For 8 crystals that contain cobalt, the elastic constant C33, elastic constant C11 and elastic constant C13 were computed at the MACE-MPA-0 level with MACE. The results are collected in the table.

| crystal | C33 (GPa) | C11 (GPa) | C13 (GPa) |
|---|---|---|---|
| Mn2CoCuSb2 (P-4m2) | 120 | 157.24 | 59.18 |
| MnCoS2 (R-3m) | 123 | 128.37 | 63.36 |
| AlCoBi2O6 (P4/mmm) | 243 | 262.43 | 95.11 |
| CoNi3Pd4 (R3m) | 317 | 287.27 | 108.94 |
| Ti2CoNiO6 (R3) | 260 | 305.36 | 112.91 |
| Fe4CoNi2Cu (P4/mmm) | 258 | 281.29 | 135.17 |
| Co4Ni3 (I4/mmm) | 329 | 380.58 | 165.21 |
| GaCo6PdN2 (P4/mmm) | 347 | 327.17 | 170.45 |

Crystals with a higher elastic constant C33 tend to have a higher elastic constant C11 as well. This tendency is not followed by MnCoS2 and Mn2CoCuSb2. Although MnCoS2 has the higher elastic constant C33 (123 GPa against 120 GPa), its elastic constant C11 is lower (128.37 GPa against 157.24 GPa).